Here are 8 films with (110) faces. The ionisation energy and electron affinity in each row come from vdW-DF-cx calculations run in VASP. The crystal structures were relaxed beforehand with PBEsol, a different method from the one used here.

| crystal | crystal structure | film | ionisation energy (eV) | electron affinity (eV) |
|---|---|---|---|---|
| NaF(110) | rock salt | 9.8 Å | 6.280 | 2.09 |
| SrLi4N2(110) | I4_1/amd | 5.4 Å | 2.375 | 2.34 |
| PbSnS2(110) | P4/mmm | 5.9 Å | 4.356 | 3.02 |
| Pb2SeS(110) | P4mm | 18.4 Å | 4.489 | 3.69 |
| GeSn(110) | zinc blende | 6.5 Å, H-capped | 4.682 | 3.76 |
| ScInN2(110) | P4/mmm | 11.4 Å | 3.922 | 3.87 |
| ZrPdSn(110) | half-Heusler | 4.5 Å | 4.101 | 4.01 |
| BN(110) | zinc blende | 12.7 Å | 6.793 | 4.26 |

The ionisation energy ranges from 2.375 eV for SrLi4N2(110) up to 6.793 eV for BN(110). Knowing the ionisation energy of a crystal in this table tells us little about its electron affinity.